# Data on defect formation energy and gap between filled and empty levels for sulfur vacancies

Calculations with PBE+D3(BJ) in ABINIT 10.8.3 give the defect formation energy and gap between filled and empty levels of 8 sulfur vacancies, collected in the table.

```
crystal	crystal structure	defect	defect formation energy (eV)	gap between filled and empty levels (eV)
Sn3Se5S	P3m1	S vacancy, cell of 35 atoms	1.511	0.4
InSb3S6	R3m	S vacancy (site 1 of 6), cell of 29 atoms	1.511	0.3
Sn4Se3S5	Cm	S vacancy (site 5 of 5), cell of 23 atoms	1.707	0.4
BiSCl	Pnma	S vacancy, cell of 23 atoms	1.720	1.5
Bi4Te3S3	Cm	S vacancy (site 2 of 3), cell of 29 atoms	2.218	0.6
Al4SeS3	P3m1	S vacancy (site 1 of 3), cell of 31 atoms	3.873	0.8
Al2SeS	P-6m2	S vacancy, +1.5% biaxial strain in the (0001) plane, cell of 31 atoms	4.073	0.7
Al4TeSe2S	P3m1	S vacancy, cell of 31 atoms	4.166	0.2
```

The S vacancy in Sn4Se3S5 and the S vacancy in BiSCl have nearly the same defect formation energy (1.707 eV and 1.720 eV) but clearly different gaps between filled and empty levels (0.4 eV and 1.5 eV). The defect formation energy and the gap between filled and empty levels show no clear relation in this table. For the 3 crystals that contain aluminium, the defect formation energy averages 4.037 eV, compared with 1.733 eV for the rest.